Below are elastic constant C12, volume per atom, elastic constant C44 and minimum optical phonon frequency of 17 crystals of space group R-3m, calculated with MACE-MPA-0 using MACE.

| crystal | C12 (GPa) | volume per atom (Å³) | C44 (GPa) | min. optical phonon at Γ (cm⁻¹) |
|---|---|---|---|---|
| Pb2SeS | 27.2 | 28.718 | 33 | 37.55 |
| Mg2BiBr | 35.3 | 27.850 | 3 | −50.41 |
| Mg2Mn3AlSe8 | 46.5 | 23.074 | 15 | 64.75 |
| Cu3Ag3Sn2 | 85.6 | 17.065 | 7 | 37.93 |
| TaNbSi2 | 26.4 | 16.461 | 160 | 124.68 |
| Nb2NiIrSi2 | 93.8 | 16.399 | 49 | 83.65 |
| Al5Ni2 | 76.0 | 14.201 | 44 | 55.78 |
| Al3Co | 75.1 | 14.166 | 42 | 94.80 |
| CoCuSi4 | 116.2 | 13.809 | 26 | 52.24 |
| Ga2Fe3Mo3 | 135.5 | 13.570 | 49 | 86.83 |
| YZrN2 | 99.8 | 13.347 | 137 | 130.79 |
| MnCdO2 | 125.2 | 12.642 | 42 | 123.44 |
| Co3Pd | 135.5 | 12.216 | 85 | 88.99 |
| Sc5In2N7 | 112.6 | 11.932 | 96 | 64.79 |
| Sc3Zn2GaO8 | 118.0 | 11.924 | 61 | 100.55 |
| Hf5CN4 | 173.4 | 11.793 | 161 | 70.56 |
| Fe3Ni2 | 142.5 | 11.677 | 53 | 159.74 |

- The volume per atom and the elastic constant C12 tend to move in opposite directions: larger volume per atom, lower elastic constant C12.
- Compare Ga2Fe3Mo3 and Sc5In2N7: the volume per atom of Ga2Fe3Mo3 is larger (13.570 Å³ against 11.932 Å³), while its elastic constant C12 is higher (135.5 GPa against 112.6 GPa).
- Mg2BiBr and TaNbSi2 also break the trend: Mg2BiBr has the larger volume per atom (27.850 Å³ against 16.461 Å³), yet its elastic constant C12 is higher (35.3 GPa against 26.4 GPa).

The table reports imaginary frequencies as negative numbers. Seeing one means the structure is not stable in this form.